Below are the maximum atomic spin moment and gap between filled and empty levels of 8 point defects in crystals that contain lanthanum. Each value was computed with mBJ in VASP 6.6.1. Structural relaxation preceded the calculations and was done with r2SCAN.

| crystal | crystal structure | defect | max. spin moment of an atom (μB) | gap between filled and empty levels (eV) |
|---|---|---|---|---|
| LaYH6O6 | P-6 | H vacancy (site 2 of 2), cell of 27 atoms | 0.77 | 3.896 |
| LaScSi2O7 | C2 | 7.14% N | 0.59 | 3.725 |
| LaVO4 | I4_1/amd | 12.5% N | 0.59 | 2.615 |
| La2TaNbO8 | P2 | Ta interstitial, cell of 25 atoms | 0.54 | 0.268 |
| LaYNb2O8 | C2 | 25% Zr | 0.43 | 0.225 |
| LaYP2O8 | I-4m2 | 25% Ge | 0.17 | 0.000 |
| KLaTi2O6 | P4/mmm | Hf-doped, cell of 40 atoms | 0.12 | 0.000 |
| LaYTa2O8 | C2 | Cu interstitial, cell of 25 atoms | 0.12 | 0.562 |

There is a general tendency for the gap between filled and empty levels to be larger where the maximum atomic spin moment is larger. The tendency does not hold for LaYNb2O8 with 25% Zr and the Cu interstitial in LaYTa2O8. The maximum atomic spin moment of LaYNb2O8 with 25% Zr, 0.43 μB, is larger than that of the Cu interstitial in LaYTa2O8, 0.12 μB, but its gap between filled and empty levels, 0.225 eV, is smaller than the 0.562 eV of the Cu interstitial in LaYTa2O8.